## Minimum direct gap, surface energy and ionisation energy in a set of films that contain zinc

This table collects PBE results for the minimum direct gap, surface energy and ionisation energy of 10 films that contain zinc. I performed the calculations with Quantum ESPRESSO.

| crystal | crystal structure | film | minimum direct gap (eV) | surface energy (J/m²) | ionisation energy (eV) |
|---|---|---|---|---|---|
| Mg2Zn2HgTe5(11-20) | R3m | 9.0 Å | 1.5 | 0.2 | 5.395 |
| Zn2TeSe(11-20) | R3m | 4.2 Å | 2.4 | 0.2 | 5.614 |
| ZnF2(001) | rutile | 7.9 Å | 3.7 | 0.6 | 7.719 |
| Zn4BeSe5(100) | I-4m2 | 7.9 Å | 2.0 | 0.3 | 5.694 |
| SrZn2Sb2(11-20) | P-3m1 | 6.8 Å | 0.7 | 0.4 | 3.816 |
| MgZnO2(010) | Cm | 5.0 Å | 2.2 | 1.1 | 5.649 |
| ZnGeAsP(11-20) | R3m | 4.0 Å | 1.2 | 0.3 | 5.515 |
| TiZnO3(0001) | R-3 | 9.4 Å | 3.3 | 0.5 | 6.406 |
| ZnO(001) | rock salt | 6.5 Å | 2.1 | 0.6 | 5.158 |
| Zn4CdS5(100) | I-4m2 | 3.9 Å | 2.4 | 0.3 | 5.942 |

Of all entries, ZnF2(001) has the largest minimum direct gap (3.7 eV) and SrZn2Sb2(11-20) the smallest (0.7 eV). In general, the minimum direct gap is larger where the ionisation energy is higher, although the trend is not strict. Compare Zn4BeSe5(100) and Zn2TeSe(11-20). The ionisation energy of Zn4BeSe5(100) is higher (5.694 eV against 5.614 eV), but its minimum direct gap is smaller (2.0 eV against 2.4 eV), contrary to the tendency.